Below you will find ionisation energy, band gap and electron affinity of 10 films that contain silicon. The numbers come from RPBE calculations run in SIESTA. All structures used here come from an earlier relaxation with PBE.

| crystal | crystal structure | film | ionisation energy (eV) | band gap (eV) | electron affinity (eV) |
|---|---|---|---|---|---|
| SiGeN2O(010) | Cm | 7.5 Å | 6.2 | 1.5 | 4.7 |
| ZrSiO4(110) | I4_1/amd | 4.7 Å | 7.6 | 3.8 | 3.7 |
| HfSiO4(001) | I4_1/a | 10.5 Å | 7.2 | 4.5 | 2.7 |
| Si2N2O(110) | Cmc2_1 | 14.2 Å | 6.6 | 3.7 | 2.9 |
| SiGe(11-20) | P3m1 | 6.0 Å, H-capped | 4.7 | 1.7 | 3.0 |
| TiSiC2(11-20) | P6_3mc | 8.0 Å | 3.9 | 0.9 | 3.0 |
| SnSiO4(100) | P-42_1m | 6.8 Å | 7.4 | 1.9 | 5.5 |
| ZnSiN2(11-20) | P3m1 | 4.6 Å | 5.3 | 1.2 | 4.2 |
| Si3Ge2Sn(11-20) | P3m1 | 8.1 Å, H-capped | 4.5 | 1.3 | 3.2 |
| SiO2(100) | C222_1 | 4.4 Å | 8.3 | 5.5 | 2.8 |

In most cases a higher ionisation energy goes along with a larger band gap. SiGeN2O(010) goes against this: its ionisation energy is higher than that of SiGe(11-20) (6.2 eV against 4.7 eV), yet its band gap is smaller (1.5 eV against 1.7 eV). Of all the crystals listed, SiO2(100) has the largest band gap (5.5 eV) and TiSiC2(11-20) the smallest (0.9 eV).